Given: the maximum shift of a host atom and defect formation energy of 13 point defects in crystals that contain carbon, as calculated with PET-MAD-S 1.6 in UPET 0.3.1.

| crystal | crystal structure | defect | max. shift of a host atom (Å) | defect formation energy (eV) |
|---|---|---|---|---|
| Hf6AlSiC4 | P-6m2 | Si interstitial, cell of 37 atoms | 0.5 | −0.35 |
| TiNbAlC | P-3m1 | H interstitial, cell of 33 atoms | 0.1 | 0.19 |
| Si2GeC | P-4m2 | Ge vacancy, cell of 31 atoms | 0.5 | 0.19 |
| TaAl2C2 | P6_3/mmc | Al-on-Ta antisite, cell of 40 atoms | 0.1 | 0.29 |
| TiTaCN | R3m | C vacancy, cell of 27 atoms | 0.1 | 1.25 |
| Hf2InC | P6_3/mmc | Hf-on-In antisite, cell of 32 atoms | 0.1 | 1.45 |
| Hf2TaC3 | P-3m1 | C vacancy (next to 6 Hf), cell of 23 atoms | 0.1 | 1.79 |
| ZrHf2CN2 | Imm2 | C vacancy, cell of 29 atoms | 0.1 | 2.06 |
| Nb2CN | P-3m1 | N vacancy, +2% biaxial strain in the (0001) plane, cell of 35 atoms | 0.1 | 2.14 |
| Hf2Ta3C5 | C2/m | Ta vacancy (site 2 of 2), cell of 29 atoms | 0.1 | 5.40 |
| WC | WC type | C interstitial, +0.5% biaxial strain in the (0001) plane, cell of 37 atoms | 0.7 | 5.65 |
| TiNbC2 | P4/mmm | Ti vacancy, cell of 31 atoms | 0.1 | 6.65 |
| TiWC | P3m1 | W interstitial, cell of 28 atoms | 0.3 | 8.24 |

The W interstitial in TiWC has the highest defect formation energy in the table, 8.24 eV. The Si interstitial in Hf6AlSiC4 has the lowest defect formation energy, −0.35 eV. Here the maximum shift of a host atom does not follow the defect formation energy in any clear pattern. The 3 crystals that contain aluminium have a mean defect formation energy of 0.04 eV, the others one of 3.48 eV.